**Exercise: band gap and electron affinity for a set of sheets that contain selenium**

We calculated the band gap and electron affinity for 8 sheets that contain selenium with r2SCAN in VASP. The results are given in the table. We took the crystal structures as previously relaxed with PBEsol.

```
crystal      band gap (eV)  electron affinity (eV)
Zr2Hf4Se11S            0.8                     5.1
PdPtSe2S2              1.4                     4.1
PtSnSe2S2              1.0                     4.7
Al4Te2SeS              2.1                     3.7
ScSbSe3                0.7                     4.9
Bi2Te2Se               1.2                     4.4
InSe                   2.1                     4.1
Mo3Te2Se4              1.5                     3.7
```

- Averaged over the 3 crystals that contain tellurium, the electron affinity was 3.9 eV. The remaining crystals averaged 4.6 eV.
- On the whole, the electron affinity was smaller where the band gap was larger.
- This did not hold for InSe and Mo3Te2Se4. Although the band gap was larger for InSe (2.1 eV) than for Mo3Te2Se4 (1.5 eV), the electron affinity of InSe (4.1 eV) was larger than that of Mo3Te2Se4 (3.7 eV).